# Calculated lattice parameter b and Young's modulus of crystals of space group P2/m

Listed here are 10 crystals of space group P2/m together with their lattice parameter b and Young's modulus, as calculated in CP2K 2026.2 at the rev-vdW-DF2 level.

\begin{tabular}{lrr}
\hline
crystal & b (Å) & Young's modulus (GPa) \\
\hline
PtWTe4 & 3.8292 & 54.8 \\
WSnTe4 & 3.7962 & 48.7 \\
PtSnSe2S2 & 3.7779 & 63.0 \\
TaSnSe4 & 3.7042 & 48.3 \\
HfPtSe2S2 & 3.6757 & 54.0 \\
PtSnS4 & 3.6677 & 70.9 \\
HfPtS4 & 3.5979 & 60.7 \\
WSnS4 & 3.4842 & 68.5 \\
HfNbS4 & 3.4742 & 80.6 \\
PtMoS4 & 3.4122 & 77.7 \\
\hline
\end{tabular}

Where the lattice parameter b is larger, the Young's modulus is usually lower, although the relation is not strict. PtWTe4 does not follow this pattern: its lattice parameter b is larger than that of TaSnSe4 (3.8292 Å against 3.7042 Å), yet its Young's modulus is higher (54.8 GPa against 48.3 GPa). The Young's modulus is highest for HfNbS4, at 80.6 GPa, and lowest for TaSnSe4, at 48.3 GPa.